### Survey of crystals that contain carbon with respect to volume per atom and density

For 18 crystals that contain carbon, the volume per atom and density were calculated with LDA using VASP. The results are collected in the following table.

```
crystal,structure,volume per atom (Å³),density (g/cm³)
Ti3Cr3C2N4,P3m1,8.62,6.1
CuRuBC,Amm2,8.83,8.8
Ti2CN,Pmmn,9.40,5.4
Nb2CrCN2,P-3m1,9.96,7.7
Mg3ZnC4N8,R-3m,10.36,3.0
TiTaNbC3,I4mm,10.51,9.4
HfTiCN,P-6m2,10.56,9.9
Nb2CN,Pmm2,10.98,8.0
TaNbC2,P-3m1,11.51,10.7
TiC,P6_3/mmc,11.58,4.3
ZrHf2CN2,P-3m1,11.60,11.7
TaNbSiC,R3m,13.77,9.5
Hf2Ti2CN,P2,13.89,9.5
KHgCO3F,P-6m2,13.99,5.4
Si3C,Fmm2,15.08,2.7
SnC,wurtzite,15.59,7.0
Hf2GeSnC2,P3m1,17.78,8.9
GeSn3C2,P3m1,19.27,6.5
```

No crystal in the table exceeds the volume per atom of GeSn3C2, which is 19.27 Å³, and none falls below that of Ti3Cr3C2N4, which is 8.62 Å³. The density and the volume per atom do not appear to be related in any systematic way here. Density equals the mean atomic mass divided by the volume per atom. When these quantities are given in u and Å³, the quotient is multiplied by 1.6605 to obtain g/cm³. CuRuBC and Hf2GeSnC2 differ little in density, with 8.8 g/cm³ and 8.9 g/cm³ respectively, but considerably in volume per atom, with 8.83 Å³ and 17.78 Å³. The mean volume per atom is 17.55 Å³ for the 3 crystals that contain tin and 11.38 Å³ for all other crystals in the table.